Calculations with PBE in VASP gave formation energy and mean nearest-neighbour distance for 16 crystals that contain cadmium. The table collects the results. Unlike the other columns, the mean atomic mass follows directly from the formula.

```
crystal	structure	formation energy (eV/atom)	mean atomic mass (u)	mean nearest-neighbour distance (Å)
Zn2Cd6Se5S3	Cm	-0.637	81.0	2.538
MgZnCd6Se5S3	Cm	-0.713	78.4	2.551
Cd5HgTe6	P3m1	-0.403	127.4	2.870
CdIBr	P4/nmm	-0.468	106.4	3.164
MgCd2Te2S	Imm2	-0.680	89.4	2.692
MnCdO2	R3m	-1.152	49.8	2.077
Zn3Cd3Te2C2	Cmm2	0.437	81.3	2.314
BeCd2Te2Se	P3m1	-0.439	94.7	2.552
MgCdSn2Se4	Cmmm	-0.598	86.3	2.897
Zn2BeCdTe2Se2	Cmm2	-0.515	83.2	2.457
Eu3LuCd2Hg2	P-4m2	-0.429	157.1	3.292
MnCdTe2	P-4m2	-0.305	105.6	2.756
La2MgCdAg4	P4/mmm	-0.283	105.8	3.134
ZrCdO3	R3c	-2.455	50.3	2.107
ZnCdHg4Te6	C2	-0.183	145.5	2.728
In4CdAs4S	R3m	-0.306	90.3	2.634
```

A higher formation energy mostly goes with a higher mean atomic mass. This is a tendency, not a strict rule. The tendency fails for Zn3Cd3Te2C2 and CdIBr. The formation energy is 0.437 eV/atom for Zn3Cd3Te2C2 and -0.468 eV/atom for CdIBr. The mean atomic mass is 81.3 u for Zn3Cd3Te2C2 and 106.4 u for CdIBr, so that of Zn3Cd3Te2C2 is lower. Another departure from the tendency involves La2MgCdAg4 and Eu3LuCd2Hg2. Of the two, La2MgCdAg4 has the higher formation energy (-0.283 eV/atom versus -0.429 eV/atom). Its mean atomic mass is lower, however, with 105.8 u versus 157.1 u for Eu3LuCd2Hg2.